# Lattice parameter c and band gap of crystals of space group I-4m2 that contain bromine

The values in the table are computed ones: the lattice parameter c and band gap of 7 crystals of space group I-4m2 that contain bromine, from PBEsol runs in VASP.

| crystal | c (Å) | band gap (eV) |
|---|---|---|
| CsRbSnI2Br4 | 10.87 | 0.56 |
| CsKAgBiI4Br2 | 11.18 | 0.73 |
| AlSnBrN2 | 11.33 | 0.31 |
| CsKAgBiI2Br4 | 11.84 | 0.84 |
| Zn4SbBr2N | 12.11 | 0.00 |
| Ca4SbBr2N | 12.32 | 1.32 |
| Cd4SbBr2N | 12.81 | 0.00 |

We looked for a trend between the band gap and the lattice parameter c here and found none worth stating.